Crystals of space group P-6m2 that contain molybdenum: shear modulus, mean nearest-neighbour distance, Poisson's ratio and Debye temperature

In this table, 6 crystals of space group P-6m2 that contain molybdenum appear with their shear modulus, mean nearest-neighbour distance, Poisson's ratio and Debye temperature. None of the numbers were measured. All were calculated with PET-OMat-S in UPET 0.3.1.

| crystal | shear modulus (GPa) | mean nearest-neighbour distance (Å) | Poisson's ratio | elastic Debye temperature (K) |
|---|---|---|---|---|
| Al9CdFeMo | 17.05 | 2.6088 | 0.37 | 264.7 |
| NiRu2Mo | 103.88 | 2.6160 | 0.31 | 431.3 |
| NbCo6Mo | 113.86 | 2.4964 | 0.28 | 502.9 |
| Nb5MoN6 | 169.16 | 2.2080 | 0.28 | 678.6 |
| Ta5MoN6 | 204.82 | 2.2262 | 0.25 | 574.4 |
| V5MoN6 | 236.61 | 2.0788 | 0.22 | 940.7 |

On the whole, Debye temperature and mean nearest-neighbour distance move in opposite directions: where the Debye temperature is higher, the mean nearest-neighbour distance tends to be smaller. Not every pair follows this. NiRu2Mo has a higher Debye temperature than Al9CdFeMo, 431.3 K against 264.7 K, yet its mean nearest-neighbour distance is larger: 2.6160 Å against 2.6088 Å.

Along V5MoN6 2.0788 Å, Nb5MoN6 2.2080 Å, Ta5MoN6 2.2262 Å, where one element moves down its group of the periodic table, the mean nearest-neighbour distance goes up at every step. Of all entries, NiRu2Mo has the largest mean nearest-neighbour distance (2.6160 Å) and V5MoN6 the smallest (2.0788 Å).